Listed here are 10 crystals that contain nitrogen with their Fermi velocity and volume per atom, as calculated with rev-vdW-DF2 in VASP.

| crystal | structure | mean Fermi velocity (×10⁵ m/s) | volume per atom (Å³) |
|---|---|---|---|
| Ba2N | R-3m | 2.77 | 33.84 |
| SrSiN2 | P-6m2 | 4.72 | 21.02 |
| SiPbN2 | P-6m2 | 4.38 | 16.37 |
| RuPbN2 | R3m | 2.36 | 15.83 |
| AgPNCl | R3m | 3.82 | 15.25 |
| CaRuN2 | R3m | 2.94 | 14.35 |
| TiBPN | P-6m2 | 5.48 | 12.12 |
| SiGeN2 | P-6m2 | 4.96 | 11.86 |
| NbN | rock salt | 8.36 | 10.68 |
| TiNbN2 | P4/mmm | 7.91 | 10.27 |

On the whole, the Fermi velocity is lower where the volume per atom is larger. The Fermi velocity of SrSiN2 is higher than that of CaRuN2 (4.72 ×10⁵ m/s against 2.94 ×10⁵ m/s), even though SrSiN2 has the larger volume per atom (21.02 Å³ against 14.35 Å³). No crystal here exceeds the Fermi velocity of NbN, which is 8.36 ×10⁵ m/s, and none falls below that of RuPbN2, which is 2.36 ×10⁵ m/s.